Here we look at 12 crystals of space group C2 that contain oxygen. For each one, PBEsol calculations in the unnamed plane-wave code gave the formation energy, Poisson's ratio, shear modulus and bulk modulus shown in the table.

```
crystal      formation energy (eV/atom)  Poisson's ratio  shear modulus (GPa)  bulk modulus (GPa)
NaLi3Nb4O12                     -2.5781            0.295                32.28                  68
Fe2TeSO8F2                      -1.2714            0.205                31.77                  43
LuInSi2O7                       -2.7889            0.320                63.02                 154
Zr2SnO6                         -2.5383           -0.083                 7.49                   4
Y2TaNbO8                        -3.2943            0.302                72.90                 160
AlGaP2O8                        -2.4290           -0.070                25.31                  14
LaYNb2O8                        -3.2184            0.314                59.85                 141
TiSiO4                          -2.9169            0.092                14.22                  13
Si2SnO6                         -2.3424            0.195                22.23                  29
SiGe2SnO8                       -1.8698            0.028                19.40                  14
Ga3AsP2O12                      -1.9598            0.223                24.66                  36
LaYTa2O8                        -3.3038            0.305                68.45                 152
```

There is a clear tendency in the table. Crystals whose Poisson's ratio is higher usually have a bulk modulus that is higher. Y2TaNbO8 and LaYNb2O8 break the rule: LaYNb2O8 has a higher Poisson's ratio (0.314 against 0.302) and still a lower bulk modulus (141 GPa against 160 GPa). The highest Poisson's ratio in the table belongs to LuInSi2O7 (0.320), the lowest to Zr2SnO6 (-0.083).